Listed below are 10 lithium interstitials in crystals that contain phosphorus. For each, the defect formation energy and maximum shift of a host atom were calculated with PET-OMat-S, using UPET.

\begin{tabular}{lrrrr}
\hline
crystal & crystal structure & defect & defect formation energy (eV) & max. shift of a host atom (Å) \\
\hline
AlIn3P4 & P-43m & Li interstitial, cell of 33 atoms & -0.6 & 0.077 \\
SrIn2P2 & P6\_3/mmc & Li interstitial, cell of 31 atoms & -0.4 & 0.092 \\
NbP & I4\_1md & Li interstitial, cell of 37 atoms & 1.0 & 0.171 \\
PtP2 & Pa-3 & Li interstitial, cell of 25 atoms & 1.0 & 0.263 \\
NiSi3P4 & I-42m & Li interstitial, cell of 33 atoms & 0.3 & 0.125 \\
Ga2AsP & R3m & Li interstitial, cell of 29 atoms & -0.2 & 0.062 \\
Ga3AsP2 & Cm & Li interstitial, cell of 37 atoms & -0.3 & 0.064 \\
Al4GaInP6 & C222 & Li interstitial, cell of 25 atoms & -0.2 & 0.101 \\
AgP2 & P2\_1/c & Li interstitial, cell of 25 atoms & 0.0 & 0.391 \\
AlP & zinc blende & Li interstitial, cell of 55 atoms & -0.4 & 0.068 \\
\hline
\end{tabular}

Among the crystals, 3 contain indium. Their mean defect formation energy is -0.4 eV, against 0.2 eV for the rest. Crystals with a higher defect formation energy mostly have a larger maximum shift of a host atom as well. This is a tendency, and exceptions occur. The Li interstitial in Ga2AsP and the Li interstitial in AlIn3P4 go against this tendency. The Li interstitial in Ga2AsP has the higher defect formation energy of the two (-0.2 eV against -0.6 eV). Yet its maximum shift of a host atom is smaller (0.062 Å against 0.077 Å).

The defects carry no charge. Atoms are exchanged with the pure elements in the energy calculation.